Minimum direct gaps of crystals that contain zinc

The table lists the minimum direct gaps of 13 crystals that contain zinc, calculated with PBEsol in GPAW. Before these calculations, the structures were relaxed with rev-vdW-DF2. Mean atomic masses are obtained from the formulas, independently of any calculation.

```
crystal     structure  mean atomic mass (u)  minimum direct gap (eV)
ZnPbSeS          P3m1                 95.90                     0.43
ZnPbO2           P4mm                 76.14                     1.80
ZnSn3O4            Cm                 60.69                     1.24
ZnSnO2           P4mm                 54.02                     1.85
Zn2SnTeSe2       P3m1                 89.17                     0.52
ZnCl2            R-3m                 45.43                     4.14
ZnSn3O4          P4mm                 60.69                     1.61
ZnCd2F6          Immm                 44.91                     3.01
ZnPbTe2         P-6m2                131.94                     0.68
ZnPbSe2         P-6m2                107.63                     0.29
ZnGeO2         P4/nmm                 42.50                     2.01
ZnGeSn2O4          Cm                 54.93                     1.60
ZnSnS2          P-6m2                 62.05                     1.37
```

In most cases, a crystal whose minimum direct gap is larger has a lower mean atomic mass. An exception: ZnPbO2, with a larger minimum direct gap than ZnSn3O4 (Cm) (1.80 eV against 1.24 eV), has a mean atomic mass of 76.14 u, which is higher than the 60.69 u of ZnSn3O4 (Cm). Likewise, ZnCl2 has a larger minimum direct gap than ZnGeO2 (4.14 eV vs. 2.01 eV) and nevertheless a higher mean atomic mass (45.43 u vs. 42.50 u). The largest minimum direct gap belongs to ZnCl2 (4.14 eV), the smallest minimum direct gap to ZnPbSe2 (0.29 eV).